# Summary: band gaps of crystals that contain calcium

The table lists the band gaps of 11 crystals that contain calcium, which I calculated with HSE06 in VASP 6.6.1. The crystal structures had been relaxed with r2SCAN before these calculations. The mean atomic mass is not a calculated result but follows from the formula.

```
crystal      structure  mean atomic mass (u)  band gap (eV)
Cs2Ca2AsP         P4mm                  75.3            2.3
Ca3GeS           Pm-3m                  45.0            0.5
Ca3Cu8           Im-3m                  57.1            0.0
Ca3PbF8          Pm-3m                  40.0            6.5
CaC2            rutile                  21.4            3.2
CaMgC2O6           R-3                  18.4            7.2
CaRu2PbO6        I-42m                  54.5            0.0
Ca2AlAgTe4       I-42m                  90.7            2.4
Ca12SiSn3O4      Im-3m                  46.5            0.4
Ca3HfGeO7         I4mm                  40.3            4.6
SrCaNi8Sn4        I422                  76.6            0.0
```

The band gap and the mean atomic mass tend to run against each other: a larger band gap mostly comes with a lower mean atomic mass. This does not hold for Ca2AlAgTe4 and CaRu2PbO6. With 2.4 eV against 0.0 eV, Ca2AlAgTe4 has the larger band gap, yet its mean atomic mass is higher: 90.7 u against 54.5 u.